Results for hydrogen interstitials: density of states near the Fermi level and defect formation energy

The table lists 15 hydrogen interstitials together with their density of states near the Fermi level and defect formation energy. All values were calculated with PBE in Quantum ESPRESSO.

\begin{tabular}{lrrrr}
\hline
crystal & crystal structure & defect & DOS within 0.4 eV of the Fermi level (states/eV per atom) & defect formation energy (eV) \\
\hline
Ti6GaBSb & P-6 & H interstitial, cell of 28 atoms & 0.71 & -0.7 \\
SrRuO3 & Cmcm & H interstitial, cell of 31 atoms & 0.63 & -0.2 \\
YNi2Ge2 & I4/mmm & H interstitial, cell of 26 atoms & 0.59 & 0.2 \\
NiSbTe4 & P2/m & H interstitial, cell of 25 atoms & 0.55 & 0.6 \\
Nb2CN & Pmm2 & H interstitial, cell of 33 atoms & 0.47 & 0.1 \\
Ni2SiGe & Pmm2 & H interstitial, cell of 33 atoms & 0.45 & 0.5 \\
AlIn6 & C2/m & H interstitial, cell of 36 atoms & 0.44 & 0.9 \\
NbCrN & P4/nmm & H interstitial, cell of 25 atoms & 0.41 & 0.4 \\
CuAu2 & P-3m1 & H interstitial, cell of 28 atoms & 0.29 & 0.5 \\
NbMoN2 & P6\_3/mmc & H interstitial, cell of 33 atoms & 0.28 & 1.6 \\
PtSi & Pnma & H interstitial, cell of 33 atoms & 0.27 & 1.6 \\
Sr4Au3PtAs4 & P6\_3/mmc & H interstitial, cell of 25 atoms & 0.22 & 0.5 \\
MoC & WC type & H interstitial, cell of 37 atoms & 0.20 & 0.6 \\
CrSi2 & I4/mmm & H interstitial, cell of 28 atoms & 0.18 & 1.3 \\
CdSe & rock salt & H interstitial, cell of 33 atoms & 0.08 & 0.6 \\
\hline
\end{tabular}

On the whole, a higher density of states near the Fermi level goes with a lower defect formation energy in this table. A few crystals may not follow this. The H interstitial in AlIn6 and the H interstitial in Sr4Au3PtAs4 go against this tendency. The H interstitial in AlIn6 has the higher density of states near the Fermi level of the two (0.44 states/eV per atom and 0.22 states/eV per atom), but its defect formation energy of 0.9 eV is higher than that of the H interstitial in Sr4Au3PtAs4, which is 0.5 eV. Averaged over the 3 crystals that contain silicon, the defect formation energy is 1.1 eV. Averaged over all other crystals, it is 0.4 eV.

The defects are neutral. Their energies are for atoms exchanged with the pure elements.